### The ionisation energy, minimum direct gap and electron affinity of films with (110) faces

This table gives 8 films with (110) faces and their ionisation energy, minimum direct gap and electron affinity. All values come from PBE calculations run in GPAW 26.7.0. The calculations used structures relaxed beforehand with PBEsol.

| crystal | crystal structure | film | ionisation energy (eV) | minimum direct gap (eV) | electron affinity (eV) |
|---|---|---|---|---|---|
| In2Ge2O7(110) | C2/m | 10.5 Å | 7.262 | 1.81 | 5.613 |
| AlAs(110) | zinc blende | 10.0 Å | 5.198 | 1.27 | 4.434 |
| ZnTe(110) | zinc blende | 15.0 Å | 5.093 | 1.73 | 3.364 |
| GaAs(110) | zinc blende | 4.0 Å | 5.082 | 1.88 | 3.470 |
| Na2PS3(110) | C2/m | 11.1 Å | 4.980 | 3.18 | 2.122 |
| GeSnSeS(110) | Pmc2_1 | 8.8 Å | 4.827 | 1.08 | 3.825 |
| PbTe(110) | rock salt | 4.6 Å | 4.491 | 1.30 | 3.338 |
| PbSnS2(110) | P4/mmm | 5.8 Å | 4.218 | 1.41 | 2.810 |

The ionisation energy of In2Ge2O7(110) is 7.262 eV. This is the highest value in the table. The ionisation energy of PbSnS2(110) is the lowest, at 4.218 eV. Crystals with a larger electron affinity mostly have a higher ionisation energy as well.

Compare GeSnSeS(110) and ZnTe(110). The electron affinity is 3.825 eV for GeSnSeS(110) and 3.364 eV for ZnTe(110). The ionisation energy is 4.827 eV for GeSnSeS(110) and 5.093 eV for ZnTe(110). So GeSnSeS(110) has the larger electron affinity but the lower ionisation energy. PbTe(110) and Na2PS3(110) likewise depart from the pattern. Although PbTe(110) has a larger electron affinity (3.338 eV versus 2.122 eV), its ionisation energy is lower (4.491 eV versus 4.980 eV).